Using AM05 in VASP, we obtained the elastic constant C12, shear modulus and lattice parameter a of 10 crystals with the zinc-blende structure. The table shows them.

| crystal | C12 (GPa) | shear modulus (GPa) | a (Å) |
|---|---|---|---|
| HgTe | 33.4 | 14.50 | 6.544 |
| HgSe | 42.7 | 15.32 | 6.169 |
| CdSe | 43.1 | 16.21 | 6.112 |
| CdS | 51.5 | 18.79 | 5.855 |
| ZnSe | 50.2 | 29.31 | 5.653 |
| GaSb | 33.9 | 30.80 | 6.127 |
| GaAs | 46.8 | 43.49 | 5.668 |
| BeSe | 51.3 | 53.75 | 5.143 |
| SiGe | 51.4 | 56.83 | 5.563 |
| SnC | 99.2 | 86.59 | 5.032 |

A trend links the two properties. When the shear modulus is higher, the lattice parameter a is usually smaller. An exception is GaSb. Its shear modulus of 30.80 GPa is higher than the 18.79 GPa of CdS. Its lattice parameter a of 6.127 Å is larger than the 5.855 Å of CdS. Consider ZnSe 5.653 Å, CdSe 6.112 Å, HgSe 6.169 Å. Here one element is replaced by the next one down its group. Each step raises the lattice parameter a.